Crystals that contain cobalt: maximum atomic spin moment and band gap on the k-point mesh

For this report, the maximum atomic spin moment and band gap on the k-point mesh of 9 crystals that contain cobalt were calculated with r2SCAN using VASP 6.6.1, and the results are collected in the following table. The geometries were not relaxed as part of these calculations, but had been relaxed beforehand with PBE+U. Zero stands for any gap under 0.1 eV. While the other values come from the calculations, the mean atomic mass is fixed by the formula of each crystal.

```
crystal      structure  max. spin moment of an atom (μB)  mean atomic mass (u)  gap on the k-point mesh (eV)
Sr4Co2O7          Cmce                              1.84                    45                           0.7
Fe3Co3O8          R-3m                              4.09                    34                           0.1
BaCa2Co6O12        P-6                              2.88                    36                           0.7
CaMnCoO4          Pnma                              3.59                    31                           0.1
CoNi2SbO6           R3                              1.64                    39                           1.1
LaCo4Ni3O12       Im-3                              1.65                    37                           0.0
La4ZnCoO8         Cmmm                              2.56                    58                           0.9
RbGaCoF6          Imma                              2.76                    36                           1.8
Y2CoO4            Cmce                              2.54                    43                           1.2
```

The maximum atomic spin moment ranges from 1.64 μB for CoNi2SbO6, which has the smallest maximum atomic spin moment, up to 4.09 μB for Fe3Co3O8, which has the largest maximum atomic spin moment. There is a tendency in the table for a higher mean atomic mass to go together with a smaller maximum atomic spin moment, even if not every crystal fits it. One exception can be seen when comparing La4ZnCoO8 with CoNi2SbO6. Although La4ZnCoO8 has the higher mean atomic mass (58 u against 39 u), its maximum atomic spin moment of 2.56 μB is larger than that of CoNi2SbO6, which is 1.64 μB.